I calculated the band gap, mean nearest-neighbour distance and formation energy of 11 crystals that contain hydrogen with HSE06+D3(BJ) in the unnamed code. The results are in the table.

```
crystal                 band gap (eV)  mean nearest-neighbour distance (Å)  formation energy (eV/atom)
H6Se4C13 (P-1)                    2.3                                1.306                       0.235
Te2H3C4NO (P-1)                   0.0                                1.360                       0.058
CuH12C4I2N20 (P4nc)               2.8                                1.241                      -0.010
CuH12C4Br2N20 (P4nc)              3.3                                1.231                      -0.039
H3Se2C4NO (P-1)                   1.4                                1.316                      -0.058
CuH12C4N20Cl2 (P4nc)              3.7                                1.226                      -0.058
TeH4CN2 (P2_1/c)                  4.0                                1.186                      -0.078
CuH12C4N20F2 (P4nc)               4.1                                1.202                      -0.135
SnAs2H22C16Br6F2 (P-1)            3.1                                1.380                      -0.279
ZnH10C10Br4N2 (P2_1/c)            2.8                                1.336                      -0.284
PH2C8SF3 (P-1)                    2.1                                1.332                      -0.295
```

SnAs2H22C16Br6F2 has the largest mean nearest-neighbour distance in the table (1.380 Å). The smallest mean nearest-neighbour distance belongs to TeH4CN2 (1.186 Å). Crystals with a larger band gap mostly have a smaller mean nearest-neighbour distance, though not without exceptions. Compare SnAs2H22C16Br6F2 with H3Se2C4NO: band gap 3.1 eV against 1.4 eV, mean nearest-neighbour distance 1.380 Å against 1.316 Å. The band gap of SnAs2H22C16Br6F2 is larger, and still its mean nearest-neighbour distance is larger.